Calculated band gaps for 8 crystals with the wurtzite structure are given in the table. The calculations used PBEsol+D3(BJ) as implemented in GPAW. The crystal structures had been relaxed with r2SCAN before these calculations. Unlike the other columns, the mean atomic mass is taken from the formula rather than from any calculation.

```
crystal	band gap (eV)	mean atomic mass (u)
HgS	0.000	116.33
InS	0.000	73.44
CdS	1.032	72.23
CdSe	0.502	95.69
InAs	0.000	94.87
ZnS	2.072	48.72
ZnSe	1.238	72.18
InP	0.555	72.90
```

- For ZnS 2.072 eV, CdS 1.032 eV, HgS 0.000 eV, with one element exchanged down the periodic table, the band gap decreases monotonically.
- Crystals with a higher mean atomic mass tend to have a smaller band gap, although the trend is not strict.
- This does not hold for CdSe and InS. Although the mean atomic mass of CdSe is higher (95.69 u compared with 73.44 u), its band gap is larger (0.502 eV compared with 0.000 eV).
- A mean band gap of 0.185 eV is found for the 3 crystals that contain indium, compared with 0.969 eV for the remainder.
- InS and CdS are practically equal in mean atomic mass (73.44 u, 72.23 u) yet differ clearly in band gap (0.000 eV, 1.032 eV).

Band gaps calculated with PBEsol+D3(BJ) are usually smaller than measured ones.